Results: densities of states near the Fermi level for crystals of space group Cmmm

The table below lists the densities of states near the Fermi level of 14 crystals of space group Cmmm, which I calculated with LDA in GPAW 26.7.0. Before these calculations I had relaxed all crystal structures with PBE. Mean atomic mass is taken from the formula and is not an output of the runs.

```
crystal	mean atomic mass (u)	DOS within 0.2 eV of the Fermi level (states/eV per atom)
Zr3VN4	48	0.459
TiNbSi2	49	0.528
TaNbO4	56	0.495
NbWO4	57	0.493
TaRuO4	58	0.653
Co3Rh	70	1.425
HfTiSi2	71	0.528
BaScInSi2	71	0.522
TaWO4	71	0.460
TaIrO4	73	0.267
FeRu	78	1.416
WMoSi2Ge2	80	0.178
Zr2ZnInNi	84	0.602
HfTa2NbC4	85	0.320
```

Set side by side, the mean atomic masses and densities of states near the Fermi level of these crystals show no clear pattern. Co3Rh and TaWO4 have nearly the same mean atomic mass (70 u and 71 u) but clearly different densities of states near the Fermi level: 1.425 states/eV per atom and 0.460 states/eV per atom. I get the highest density of states near the Fermi level for Co3Rh, at 1.425 states/eV per atom, and the lowest density of states near the Fermi level for WMoSi2Ge2, at 0.178 states/eV per atom.